The table below gives the electron affinity, ionisation energy and band gap of 10 films with (110) faces, calculated with PBEsol+D3(BJ) in SIESTA. The geometries were taken from an earlier relaxation with PBEsol.

\begin{tabular}{lrrrrr}
\hline
crystal & crystal structure & film & electron affinity (eV) & ionisation energy (eV) & band gap (eV) \\
\hline
Na2HF(110) & P4/mmm & 9.4 Å & 0.352 & 4.23 & 3.9 \\
Rb2Na3I5(110) & – & 11 Å, Rb at the surface & 0.471 & 4.17 & 3.7 \\
NaI(110) & – & 11 Å, Na at the surface & 2.031 & 5.38 & 3.4 \\
Na3Li2I5(110) & – & 11 Å, Li at the surface & 2.578 & 5.82 & 3.2 \\
SiGeO4(110) & I4\_1md & 8.6 Å & 5.430 & 8.30 & 2.9 \\
SiO2(110) & C222\_1 & 13.1 Å & 4.827 & 6.88 & 2.0 \\
Na3Ag2I5(110) & – & 11 Å, Ag at the surface & 4.325 & 6.18 & 1.9 \\
GeO2(110) & rutile & 6.3 Å & 6.236 & 8.01 & 1.8 \\
MgS(110) & rock salt & 14.6 Å & 3.090 & 4.84 & 1.7 \\
Sr2Si(110) & Pnma & 4.3 Å & 0.809 & 1.19 & 0.4 \\
\hline
\end{tabular}

Crystals with a larger electron affinity tend to have a higher ionisation energy as well. Compare Sr2Si(110) with Na2HF(110): the electron affinity is 0.809 eV for Sr2Si(110) and 0.352 eV for Na2HF(110), so larger for Sr2Si(110), whereas the ionisation energy of Sr2Si(110), 1.19 eV, is lower than that of Na2HF(110), 4.23 eV.

The mean electron affinity is 5.498 eV for the 3 crystals that contain oxygen and 1.951 eV for the remainder. At 6.236 eV, the electron affinity of GeO2(110) is the largest in the table. The electron affinity of Na2HF(110), at 0.352 eV, is the smallest.